**Table of electron affinity, mean nearest-neighbour distance and ionisation energy for films that contain aluminium**

This table gives calculated values of the electron affinity, mean nearest-neighbour distance and ionisation energy for 12 films that contain aluminium. The calculations were carried out with HSE06 in VASP.

| crystal | crystal structure | film | electron affinity (eV) | mean nearest-neighbour distance (Å) | ionisation energy (eV) |
|---|---|---|---|---|---|
| Al4GaAsP4(010) | Cm | 7.8 Å | 4.08 | 2.34 | 6.107 |
| AlCdAsSe(11-20) | R3m | 4.1 Å | 3.27 | 2.43 | 6.223 |
| NbAlO4(010) | P2_12_12 | 4.9 Å | 3.43 | 1.82 | 7.609 |
| Al3Ga3Sb2As3P(010) | Cm | 6.1 Å | 4.68 | 2.45 | 5.615 |
| Al2AsP(100) | Pmn2_1 | 9.8 Å | 3.65 | 2.36 | 6.097 |
| Al2BAs3(010) | Imm2 | 5.7 Å | 4.24 | 2.24 | 4.922 |
| ZnAlAsSe(11-20) | R3m | 6.0 Å | 4.23 | 2.41 | 6.000 |
| ZnAlSbTe(11-20) | R3m | 6.5 Å | 4.31 | 2.62 | 5.513 |
| CaAl2O4(010) | P2_1/m | 5.7 Å | 1.20 | 1.92 | 6.375 |
| InAlN2(010) | Pna2_1 | 6.6 Å | 3.74 | 1.89 | 6.172 |
| AlInAs2(11-20) | P3m1 | 8.3 Å | 3.58 | 2.48 | 5.724 |
| AlInP2(110) | I-42d | 8.0 Å | 3.82 | 2.38 | 6.018 |

As a rule, though not without exceptions, the crystals whose ionisation energy is higher are those whose electron affinity is smaller. The comparison of Al4GaAsP4(010) with AlInAs2(11-20) runs against this pattern. Although Al4GaAsP4(010) has a higher ionisation energy (6.107 eV versus 5.724 eV), its electron affinity of 4.08 eV is larger than that of AlInAs2(11-20) (3.58 eV).

Al3Ga3Sb2As3P(010) and Al2BAs3(010) also do not follow the tendency. Of the two, Al3Ga3Sb2As3P(010) has the higher ionisation energy, 5.615 eV against 4.922 eV. Its electron affinity, however, is larger, at 4.68 eV against 4.24 eV for Al2BAs3(010). In this set, NbAlO4(010) stands at the top in ionisation energy, with 7.609 eV, and Al2BAs3(010) at the bottom, with 4.922 eV.